Calculations with MACE-MPA-0 in MACE were carried out for 18 crystals of space group P6/mmm. The table gives the resulting elastic constant C44, mean nearest-neighbour distance and shear modulus.

```
crystal     C44 (GPa)  mean nearest-neighbour distance (Å)  shear modulus (GPa)
CeYIr6B4        125.1                               2.3476                  119
ScFe5            80.6                               2.4947                   80
AlB2             29.9                               1.9380                   71
NbRh6Ge6         51.3                               2.5296                   66
FeCoSn2          57.9                               2.6239                   64
ScRh5            54.8                               2.6562                   63
EuYAl6Ru4        71.8                               2.6463                   51
GaRu3Ge2         56.2                               2.5539                   49
LaAl3Ag2         49.4                               2.8178                   44
LaEuAl6Ru4       69.5                               2.6613                   41
SrGa2            28.1                               2.8342                   32
CdCo             23.2                               2.6275                   31
CaMg9Fe2         18.8                               2.8292                   20
LaAg3Si2         33.7                               2.8026                   18
ThNi2            12.0                               2.5929                   11
BaLi9Co2          8.2                               2.6589                   10
BaLi5             8.5                               3.1501                    7
Cs2Cd3SeN2        1.9                               2.6169                    5
```

- In general, the shear modulus is higher where the elastic constant C44 is higher, with some exceptions.
- The tendency does not hold for LaEuAl6Ru4 and AlB2: with 69.5 GPa the elastic constant C44 of LaEuAl6Ru4 is higher than the 29.9 GPa of AlB2, while the shear modulus of LaEuAl6Ru4, 41 GPa, is lower than that of AlB2, 71 GPa.
- Of the crystals in the table, CeYIr6B4 has the highest elastic constant C44 at 125.1 GPa, and Cs2Cd3SeN2 the lowest at 1.9 GPa.